### Table of density, band gap, formation energy and lattice parameter a for crystals of space group P4/mmm that contain oxygen

For 10 crystals of space group P4/mmm that contain oxygen, the table gives the density, band gap, formation energy and lattice parameter a as calculated with r2SCAN+D3(BJ)-ATM using the unnamed code.

```
crystal    density (g/cm³)  band gap (eV)  formation energy (eV/atom)   a (Å)
KLaHf2O6             7.612            4.0                     -3.5796  4.0832
SrLiO2               4.016            0.0                     -2.0627  3.9014
BaSrO2               5.554            2.6                     -2.8731  3.7883
Ba2NbAlO6            6.369            0.7                     -3.2119  4.0046
Sr2HfNbO6            6.677            0.0                     -3.3672  4.0683
SrMgO2               4.319            2.6                     -2.6303  3.4009
HfTiO4               8.060            1.7                     -3.3789  3.4835
SrCdO2               6.450            0.6                     -2.1082  3.4913
SrCuO2               5.838            0.0                     -1.9606  3.8977
SrCaO2               4.293            3.9                     -3.1052  3.5229
```

A higher density mostly goes with a lower formation energy. One exception is SrCdO2. It has a higher density than SrCaO2, 6.450 g/cm³ against 4.293 g/cm³, but a higher formation energy, -2.1082 eV/atom against -3.1052 eV/atom.

Of the crystals listed, SrCuO2 has the highest formation energy, at -1.9606 eV/atom, and KLaHf2O6 the lowest, at -3.5796 eV/atom. For Ba2NbAlO6 and SrCdO2, the density is close, at 6.369 g/cm³ and 6.450 g/cm³. The formation energy, at -3.2119 eV/atom and -2.1082 eV/atom, is not. Whether each of these crystals can be made is not settled by such calculations. Some of them exist only on paper.